## Calculated band gaps for crystals that contain chlorine

For 8 crystals that contain chlorine, the table gives the band gaps as calculated with PBE in Quantum ESPRESSO. The crystal structures were relaxed beforehand with rev-vdW-DF2, a different method from the one used for these values. Only the formula is needed for the mean atomic mass, so it does not depend on the calculations.

| crystal | structure | mean atomic mass (u) | band gap (eV) |
|---|---|---|---|
| Cd2PCl | P4mm | 73 | 1.158 |
| Ag2ReCl6 | R-3 | 68 | 0.755 |
| Ni2PCl | P4mm | 46 | 0.000 |
| ZnCl2 | C2/m | 45 | 4.158 |
| Mn2PCl | P4mm | 44 | 0.000 |
| Cr2PCl | P4mm | 43 | 0.000 |
| MnCl2 | R-3m | 42 | 1.891 |
| CrAlCl2O2 | Pmm2 | 30 | 1.131 |

The 4 crystals that contain phosphorus have a mean band gap of 0.289 eV. For the others, the mean is 1.984 eV. No clear connection between band gap and mean atomic mass appears among the crystals listed. Band gaps calculated with PBE are usually smaller than measured ones.